Below you will find minimum direct gaps of 9 crystals that contain selenium. The numbers come from HSE06 calculations run in VASP. All structures used here come from an earlier relaxation with rev-vdW-DF2. The average atomic mass needs no calculation of this kind, since the formula fixes it.

| crystal | structure | mean atomic mass (u) | minimum direct gap (eV) |
|---|---|---|---|
| PbAs2Se5C | P3m1 | 84.9 | 0.4 |
| PbSe | rock salt | 143.1 | 0.8 |
| GeSnSe2 | Pmn2_1 | 87.3 | 1.2 |
| Mo2Te3Se | Pmn2_1 | 108.9 | 1.3 |
| GeSe | wurtzite | 75.8 | 1.7 |
| ZrSe2 | CdI2 type | 83.1 | 1.8 |
| SiSe2 | CdI2 type | 62.0 | 1.8 |
| ZrSn4Se2S8 | P3m1 | 65.4 | 1.8 |
| MnPSe3 | R-3 | 64.6 | 2.2 |

The largest minimum direct gap in the table belongs to MnPSe3, at 2.2 eV, and the smallest to PbAs2Se5C, at 0.4 eV. Sorting by minimum direct gap mostly sorts by mean atomic mass in reverse: crystals with a larger minimum direct gap generally show a lower mean atomic mass. The trend breaks for Mo2Te3Se and PbAs2Se5C. With 1.3 eV against 0.4 eV, the minimum direct gap of Mo2Te3Se is larger, while its mean atomic mass of 108.9 u is higher than the 84.9 u of PbAs2Se5C.